For 16 crystals that contain zirconium I ran PBE+D3(BJ) calculations in GPAW. The table gives the resulting minimum direct gap and effective hole mass.

```
crystal,minimum direct gap (eV),hole mass (mₑ)
ZrHf3Se2S6 (Cm),0.42,0.263
ZrHf2Se4S2 (Cm),0.63,0.274
ZrHf3Se4S4 (P3m1),0.63,0.287
Zr5SeS9 (P3m1),0.98,0.305
Zr2Hf2Se3S5 (Cm),0.45,0.328
ZrTi3N4Cl4 (Cmm2),0.83,0.392
Zr3Se2S4 (P-1),1.04,0.505
ZrSn2Se5S (P3m1),0.82,0.545
Zr3Se2S4 (C2/m),0.74,0.560
ZrHfSeS3 (Pm),0.77,0.601
ZrHfS4 (P2/m),0.90,0.635
ZrS2 (P6_3mc),1.42,0.689
ZrHf3Se4S4 (Pm),0.63,0.719
ZrSnS4 (P3m1),1.52,0.808
ZrSn4S10 (P-3m1),1.44,1.002
ZrPtS4 (P3m1),1.15,1.135
```

A larger effective hole mass tends to go with a larger minimum direct gap, though not in every case. ZrHf3Se4S4 (Pm) and Zr5SeS9 go against this. ZrHf3Se4S4 (Pm) has the larger effective hole mass (0.719 mₑ against 0.305 mₑ), yet its minimum direct gap is smaller: 0.63 eV against 0.98 eV. The minimum direct gap is largest for ZrSnS4, with 1.52 eV, and smallest for ZrHf3Se2S6, with 0.42 eV.